Computed values for crystals of space group Fm-3m: minimum direct gaps

The table lists the minimum direct gaps of 11 crystals of space group Fm-3m, calculated with SCAN in GPAW 26.7.0. All crystal structures had first been relaxed with r2SCAN, and the calculations start from these. Unlike the other columns, the mean atomic mass comes from the formula alone and was not calculated.

```
crystal    mean atomic mass (u)  minimum direct gap (eV)
Cs2PtBr6                  104.5                      1.7
Cs2TeBr6                   97.0                      2.4
Cs2PtCl6                   74.8                      2.4
ScTaPb2O6                  73.6                      2.9
Cs2TeCl6                   67.3                      3.0
Cs2GeCl6                   61.2                      2.5
Cs2SnF6                    55.4                      6.6
K2PtCl6                    54.0                      2.2
Cs2GeF6                    50.3                      7.2
Na2PtH6                    27.5                      4.8
Na3AlF6                    21.0                      7.0
```

On the whole, the mean atomic mass and the minimum direct gap move in opposite directions: where the mean atomic mass is higher, the minimum direct gap is mostly smaller. The trend does not hold for ScTaPb2O6 and K2PtCl6. Although ScTaPb2O6 has the higher mean atomic mass, 73.6 u compared with 54.0 u, its minimum direct gap of 2.9 eV is larger than that of K2PtCl6, 2.2 eV. A mean minimum direct gap of 6.9 eV is found for the 3 crystals that contain fluorine, against 2.7 eV for the remaining ones. The minimum direct gap ranges from 1.7 eV for Cs2PtBr6 to 7.2 eV for Cs2GeF6.